### Elastic constant C11, elastic constant C44 and Debye temperature of crystals of space group P-3m1 that contain ruthenium

The table lists the elastic constant C11, elastic constant C44 and Debye temperature of 6 crystals of space group P-3m1 that contain ruthenium, calculated with SevenNet-l3i5 in SevenNet.

| crystal | C11 (GPa) | C44 (GPa) | elastic Debye temperature (K) |
|---|---|---|---|
| Co3Ni2Ru | 391 | 63.87 | 423.2 |
| Al3Ni2Ru | 256 | 41.81 | 393.3 |
| PdRu | 311 | 46.80 | 309.0 |
| IrRu | 463 | 93.48 | 332.2 |
| Co2RuSi6 | 188 | 51.22 | 293.6 |
| NiRu5 | 372 | 66.50 | 368.3 |

Crystals with a higher elastic constant C44 tend to have a higher elastic constant C11 as well. One deviation is found for Co2RuSi6 and Al3Ni2Ru. The elastic constant C44 is 51.22 GPa for Co2RuSi6 and 41.81 GPa for Al3Ni2Ru, while the elastic constant C11 is 188 GPa and 256 GPa, so the elastic constant C11 of Co2RuSi6 is lower despite its higher elastic constant C44.